The values in the table were not taken from experiment but calculated with PBE in VASP 6.6.1: they gave the volume per atom, static permittivity and refractive index of 14 crystals of space group P2_1/m. Only the mean atomic mass was independent of the calculations, being fixed by the formula of each crystal.

```
crystal    volume per atom (Å³)  static relative permittivity  mean atomic mass (u)  long-wavelength refractive index
Cs2Na2TeS                 36.18                          10.1                 78.58                             2.032
HfSnO4                    11.98                          19.6                 60.20                             2.204
PbSO3                     15.43                          44.8                 57.45                             2.082
BaCSNCl                   24.27                           8.1                 46.17                             1.821
HfSiO4                    10.97                          13.2                 45.10                             1.985
MgSnO2                    16.99                          10.1                 43.75                             2.187
BaCNClO                   19.98                           8.5                 42.96                             1.719
SrSO3                     14.78                          10.3                 33.54                             1.752
MgGeO2                    14.09                          10.6                 32.23                             2.136
Li4H3IO3                  13.77                           5.1                 18.70                             1.614
KPH2                      21.08                           6.9                 18.02                             1.783
Li4H3BrO3                 12.37                           4.9                 14.43                             1.554
KH2N                      13.96                          13.8                 13.78                             1.627
Li4H3ClO3                 11.43                           4.8                 10.38                             1.519
```

In this set, the static permittivity ranged from 4.8 for Li4H3ClO3 to 44.8 for PbSO3. When the crystals were compared by refractive index and by static permittivity, a higher refractive index was mostly matched by a higher static permittivity. This did not hold for Cs2Na2TeS and KH2N. Although the refractive index was higher for Cs2Na2TeS (2.032) than for KH2N (1.627), the static permittivity of Cs2Na2TeS (10.1) was lower than that of KH2N (13.8). Likewise, MgSnO2 did not follow the pattern. Its refractive index was 2.187, higher than the 1.985 of HfSiO4, while its static permittivity was 10.1 and thus lower than the 13.2 found for HfSiO4. With only one element exchanged for its heavier group partner at each step, the static permittivity went up every time: Li4H3ClO3 4.8, Li4H3BrO3 4.9, Li4H3IO3 5.1.